## Point defects in crystals that contain titanium: maximum atomic spin moment and maximum gap near the Fermi level

For 11 point defects in crystals that contain titanium we calculated the maximum atomic spin moment and maximum gap near the Fermi level with r2SCAN+D3(BJ), using the unnamed code, and the results are collected in the following table. All structures used here had first been relaxed with r2SCAN.

| crystal | crystal structure | defect | max. spin moment of an atom (μB) | max. gap near the Fermi level (eV) |
|---|---|---|---|---|
| ZrHf2TiO8 | I-4 | Sc-doped, cell of 24 atoms | 0.103 | 3.8 |
| ThTi2O6 | C2/c | H interstitial, cell of 37 atoms | 0.287 | 3.2 |
| Hf2TiVO8 | Cm | Hf vacancy (site 1 of 2), cell of 35 atoms | 0.714 | 1.9 |
| ZrTi3O8 | Cmmm | Ti vacancy (site 2 of 2), cell of 23 atoms | 1.151 | 1.7 |
| HfTi2VO8 | Pm | O vacancy (site 4 of 8), cell of 23 atoms | 1.315 | 1.4 |
| Zr2HfTiO8 | I-42m | V-doped, cell of 60 atoms | 0.927 | 1.4 |
| NaTi2BiO6 | R3 | Bi-on-Ti antisite (6-fold site), cell of 40 atoms | 0.146 | 1.2 |
| ZrTiP2Cl2 | – | Ga-doped, sheet, cell of 36 atoms | 0.159 | 1.2 |
| Hf3Ti3N4O6 | Amm2 | 16.7% Cl | 0.615 | 0.9 |
| TiSiC2 | Cm | 10% Sb | 0.126 | 0.9 |
| SrTiO3 | I4/mcm | As-doped, cell of 40 atoms | 0.392 | 0.7 |

Sorting by maximum gap near the Fermi level leaves the maximum atomic spin moment without a clear pattern. Of the crystals in the table, Sc-doped ZrHf2TiO8 has the largest maximum gap near the Fermi level, at 3.8 eV, and As-doped SrTiO3 has the smallest maximum gap near the Fermi level, at 0.7 eV.